**Results for crystals that contain potassium: minimum optical phonon frequency, mean nearest-neighbour distance and density**

Listed below are the minimum optical phonon frequency, mean nearest-neighbour distance and density of 9 crystals that contain potassium. The numbers come from calculations with r2SCAN+D3(BJ)-ATM as the method and the unnamed code as the code.

```
crystal     structure  min. optical phonon at Γ (cm⁻¹)  mean nearest-neighbour distance (Å)  density (g/cm³)
K3TaO8          I-42m                             45.8                               1.8328             3.99
K2Al2Sb2O7      P-3m1                             49.0                               1.9510             3.69
KLaZnH6          P3m1                            112.4                               1.9655             4.17
KNaNb2O6          R3m                            -53.7                               2.0403             4.52
CsKNb2O6          R3m                            145.2                               2.0634             5.39
RbKNb2O6          R3m                            156.4                               2.0666             5.10
KNbO3            P4mm                           -121.1                               2.0924             4.64
K2TaNbO6        Fm-3m                           -127.7                               2.1575             5.87
K2TaBiO6        Fm-3m                             90.6                               2.1672             6.98
```

In these data the minimum optical phonon frequency does not follow the mean nearest-neighbour distance in any evident way. K2TaNbO6 and K2TaBiO6 sit almost level in mean nearest-neighbour distance (2.1575 Å and 2.1672 Å), while their minimum optical phonon frequency values, -127.7 cm⁻¹ and 90.6 cm⁻¹, are well apart. The highest minimum optical phonon frequency in this set belongs to RbKNb2O6 (156.4 cm⁻¹) and the lowest to K2TaNbO6 (-127.7 cm⁻¹). A remark on reading the table: imaginary phonon frequencies are written as negative numbers. If one occurs, the structure cannot be stable in this form.